Mean nearest-neighbour distance, minimum direct gap and density for a set of crystals that contain germanium

The table below lists the mean nearest-neighbour distance, minimum direct gap and density of 12 crystals that contain germanium, calculated with r2SCAN+rVV10 in VASP 6.6.1. The mean atomic mass is taken from the formula of each crystal, not from the calculations.

\begin{tabular}{lrrrr}
\hline
crystal & mean nearest-neighbour distance (Å) & minimum direct gap (eV) & mean atomic mass (u) & density (g/cm³) \\
\hline
WGeO4 (P2/c) & 1.857 & 2.163 & 53.4 & 6.6 \\
CaLi2GeO4 (I-42m) & 1.900 & 5.029 & 23.8 & 3.7 \\
GeC (zinc blende) & 1.985 & 3.733 & 42.3 & 5.8 \\
NaTlGeF6 (F-43m) & 1.989 & 5.674 & 46.0 & 5.0 \\
Mg3GeO4 (Cm) & 1.992 & 3.056 & 26.2 & 4.1 \\
Sr2GeSnF8 (P4mm) & 2.209 & 4.063 & 43.2 & 4.9 \\
GeSe2 (Ibam) & 2.374 & 1.263 & 76.9 & 4.4 \\
CsGeCl3 (R3m) & 2.662 & 1.965 & 62.4 & 3.4 \\
HfGeTe4 (Cmc2\_1) & 2.733 & 0.549 & 126.9 & 7.1 \\
GePbSe2 (P4mm) & 2.764 & 0.852 & 109.4 & 6.9 \\
GeAs4Te6S (P-3m1) & 2.827 & 0.446 & 97.5 & 6.0 \\
GeBiSbTe4 (R-3m) & 3.007 & 0.613 & 130.5 & 6.8 \\
\hline
\end{tabular}

- Of all entries, GeAs4Te6S has the smallest minimum direct gap at 0.446 eV, and NaTlGeF6 the largest at 5.674 eV.
- Crystals with a larger minimum direct gap mostly have a lower mean atomic mass.
- NaTlGeF6 goes against this trend. Its minimum direct gap is larger than that of Mg3GeO4, 5.674 eV against 3.056 eV. Yet its mean atomic mass is higher, 46.0 u against 26.2 u.
- For the 3 crystals in the table that contain tellurium, the mean minimum direct gap comes to 0.536 eV. The remaining crystals have a mean of 3.089 eV.